# Computed longitudinal speed of sound, elastic constant C11 and density for crystals that contain sodium

The longitudinal speed of sound, elastic constant C11 and density of 12 crystals that contain sodium are given below. Each value is a calculated result. The calculations used PBEsol in VASP.

| crystal | longitudinal speed of sound (km/s) | C11 (GPa) | density (g/cm³) |
|---|---|---|---|
| Na2Tl (P6/mmm) | 2.3 | 28.89 | 5.02 |
| Na4HgAs2 (R-3m) | 3.1 | 42.80 | 3.76 |
| Na6BiSb (P-6m2) | 3.3 | 41.09 | 3.28 |
| Na2PtH6 (Fm-3m) | 3.3 | 45.20 | 4.33 |
| Na3CaLaSe4 (P-43m) | 3.7 | 44.79 | 3.24 |
| NaGaSe2 (R-3m) | 4.1 | 95.78 | 4.87 |
| K2NaRhF6 (Fm-3m) | 4.7 | 104.96 | 3.63 |
| NaTi2BiO6 (P4/mmm) | 7.1 | 316.80 | 6.11 |
| CsNaNb2O6 (P4/mmm) | 7.7 | 335.56 | 5.59 |
| NaNbO3 (cubic perovskite) | 8.7 | 435.99 | 4.44 |
| NaPN2 (I-42d) | 8.9 | 291.75 | 3.15 |
| NaBO2 (I-42d) | 9.3 | 325.99 | 3.21 |

Of all crystals here, NaTi2BiO6 has the highest density. Its value is 6.11 g/cm³. The lowest density is that of NaPN2, at 3.15 g/cm³. No clear link between the density and the longitudinal speed of sound appears in this table. The mean density is 4.84 g/cm³ for the 4 crystals that contain oxygen. It is 3.91 g/cm³ for the others.